# Maximum zone-centre phonon frequency without LO shift and lattice parameter b of crystals of space group Pmmn that contain carbon, calculated values

Here are the calculated maximum zone-centre phonon frequency without LO shift and lattice parameter b for 7 crystals of space group Pmmn that contain carbon, obtained with PET-MAD-S 1.6 in UPET.

| crystal | max. phonon at Γ, no LO shift (cm⁻¹) | b (Å) |
|---|---|---|
| RuC2 | 1410 | 4.27 |
| TiTaC2 | 631 | 4.40 |
| HfTiC2 | 675 | 4.52 |
| Ta2SiC | 719 | 4.78 |
| Ti2SiC | 663 | 4.81 |
| Hf2SiC | 588 | 5.06 |
| Zr2SiC | 569 | 5.11 |

The maximum zone-centre phonon frequency without LO shift is highest for RuC2 (1410 cm⁻¹) and lowest for Zr2SiC (569 cm⁻¹). In most cases, the crystal with the higher maximum zone-centre phonon frequency without LO shift has the smaller lattice parameter b. An exception is Ta2SiC: its maximum zone-centre phonon frequency without LO shift is higher than that of TiTaC2 (719 cm⁻¹ against 631 cm⁻¹), yet its lattice parameter b is larger (4.78 Å against 4.40 Å). Along Ti2SiC 663 cm⁻¹, Zr2SiC 569 cm⁻¹, Hf2SiC 588 cm⁻¹, where only one element moves down a group, the maximum zone-centre phonon frequency without LO shift does not change in one direction.